Films with (001) faces that contain tellurium: surface energy and work function

For 15 films with (001) faces that contain tellurium, I calculated surface energy and work function with PBE in GPAW, and the table collects them.

```
crystal            crystal structure    film  surface energy (J/m²)  work function (eV)
Ru2Sb2TeS(001)                  P2_1   6.0 Å                    1.4                4.03
ZrTe(001)                       Pnma  10.6 Å                    1.0                3.77
PdPtTe2(001)                    C2/m  20.3 Å                    0.6                4.82
ReTeS(001)                     F-43m   5.1 Å                    0.5                4.76
ReTe2(001)                      Pa-3  13.1 Å                    0.5                4.60
IrTe2(001)                      Pa-3   9.8 Å                    0.4                4.51
PdSbTe(001)                    P2_13  13.3 Å                    0.4                4.57
PtBiTe(001)                    P2_13  13.5 Å                    0.4                4.32
MnTe2(001)                     Fd-3m  10.9 Å                    0.3                4.91
Nb4AlTe8(001)                  F-43m  11.2 Å                    0.3                4.75
Ga2In3Te3Se2(001)               C2/m  13.5 Å                    0.2                4.24
PdTe2(001)                      Pa-3  13.3 Å                    0.2                4.56
Ag2Te(001)                    P2_1/c   3.9 Å                    0.2                4.07
InTe(001)                  rock salt  12.6 Å                    0.2                4.45
Te(001)                        Pm-3m   9.6 Å                    0.1                4.44
```

- In this table, work function and surface energy don't appear to be related in any clear way.
- Take Ru2Sb2TeS(001) and Ag2Te(001): almost equal in work function, at 4.03 eV and 4.07 eV, but clearly apart in surface energy, at 1.4 J/m² and 0.2 J/m².
- MnTe2(001) has the largest work function here (4.91 eV), and ZrTe(001) the smallest (3.77 eV).